Calculated values of ionisation energy, minimum direct gap and electron affinity are given for 14 films with (11-20) faces. The calculations used PBE in CP2K. Each structure had first been relaxed with r2SCAN.

```
crystal            crystal structure             film  ionisation energy (eV)  minimum direct gap (eV)  electron affinity (eV)
Rb2PdC2(11-20)                 P-3m1            5.3 Å                    1.52                     1.07                     0.6
Rb2PtC2(11-20)                 P-3m1            8.2 Å                    2.30                     0.51                     1.9
BaAgBi(11-20)               P6_3/mmc            4.9 Å                    3.63                     0.85                     2.8
Na2PdC2(11-20)                 P-3m1            8.9 Å                    3.73                     0.64                     3.1
SrAgAs(11-20)               P6_3/mmc            4.4 Å                    3.77                     0.64                     3.1
BaNa2S2(11-20)                 P-3m1            9.1 Å                    4.34                     2.42                     1.9
SiGe(11-20)                    P-6m2  7.8 Å, H-capped                    4.81                     2.27                     3.3
MgSiN2(11-20)                   R-3m            8.5 Å                    4.82                     2.50                     2.3
Ge2SnTe2Se(11-20)               P3m1            8.4 Å                    4.92                     0.95                     4.1
Y2ScAlO6(11-20)                P-6m2            7.1 Å                    5.06                     3.22                     1.8
HgSe(11-20)                 wurtzite            8.9 Å                    5.45                     0.92                     4.5
Cd2HgTeS2(11-20)                P3m1            4.3 Å                    5.56                     2.01                     3.5
LuGaO3(11-20)                    R3c            8.1 Å                    6.39                     2.55                     3.8
Al2O3(11-20)                     R3m           10.6 Å                    6.57                     3.60                     3.1
```

Values of minimum direct gap range from 0.51 eV for Rb2PtC2(11-20) to 3.60 eV for Al2O3(11-20). On the whole, the ionisation energy rises with the minimum direct gap. For BaNa2S2(11-20) and HgSe(11-20) the order is different: BaNa2S2(11-20) has the larger minimum direct gap (2.42 eV versus 0.92 eV), while its ionisation energy (4.34 eV) is lower than that of HgSe(11-20) (5.45 eV). Crystals that contain oxygen (3 in the table) average 3.12 eV in minimum direct gap, and the rest 1.34 eV.